**Results for crystals with the rock-salt structure: lattice parameter a, Young's modulus and bulk modulus**

The following table gives calculated values for 14 crystals with the rock-salt structure: the lattice parameter a, Young's modulus and bulk modulus, obtained with MACE-MPA-0 in MACE.

| crystal | a (Å) | Young's modulus (GPa) | bulk modulus (GPa) |
|---|---|---|---|
| ZrN | 4.610 | 326.03 | 250 |
| CeO | 4.985 | 184.89 | 183 |
| AlTe | 5.878 | 59.92 | 37 |
| BiSb | 6.384 | 53.64 | 45 |
| CrN | 4.106 | 103.69 | 145 |
| LaSe | 6.101 | 83.93 | 67 |
| ThS | 5.724 | 118.46 | 114 |
| PbO | 5.273 | 87.44 | 94 |
| CsH | 6.347 | 22.61 | 15 |
| VN | 4.070 | 254.53 | 290 |
| NdTe | 6.358 | 51.88 | 57 |
| LaO | 5.100 | 171.04 | 163 |
| LaS | 5.878 | 101.61 | 81 |
| GdS | 5.620 | 115.80 | 78 |

As a tendency, a larger lattice parameter a goes with a lower bulk modulus. A few crystals may depart from it. The trend does not hold for CeO and CrN. Although CeO has the larger lattice parameter a, 4.985 Å compared with 4.106 Å, its bulk modulus of 183 GPa is higher than that of CrN, 145 GPa. Among the crystals, 3 contain nitrogen. Their mean lattice parameter a is 4.262 Å, while the other crystals have a mean of 5.786 Å.